**Table of surface energy and mean nearest-neighbour distance for films with (001) faces that contain chromium**

In this exercise we look at 9 films with (001) faces that contain chromium. Their surface energy and mean nearest-neighbour distance were calculated with MACE-MPA-0, using MACE 0.3.16, and are listed in the table.

| crystal | crystal structure | film | surface energy (J/m²) | mean nearest-neighbour distance (Å) |
|---|---|---|---|---|
| CrB(001) | Cmcm | 4.3 Å | 3.71 | 1.944 |
| Cr(001) | bcc | 7.0 Å | 3.44 | 2.452 |
| Ta2CrSi6(001) | C222 | 12.9 Å | 1.93 | 2.530 |
| TiCr2Si6(001) | C222 | 12.7 Å | 1.92 | 2.468 |
| CrO2(001) | P4_2/mnm | 4.4 Å | 1.82 | 1.721 |
| Cr2MoSi6(001) | C222 | 6.4 Å | 1.72 | 2.513 |
| CrMoSiGe(001) | P2_1 | 4.8 Å | 1.57 | 2.393 |
| Li2CrO3(001) | C2/c | 4.7 Å | 0.98 | 1.849 |
| Cr2MoGe6(001) | C222 | 20.0 Å | 0.77 | 2.616 |

For these crystals, the surface energy does not follow the mean nearest-neighbour distance in any clear way. The mean nearest-neighbour distance ranges from 1.721 Å for CrO2(001) to 2.616 Å for Cr2MoGe6(001).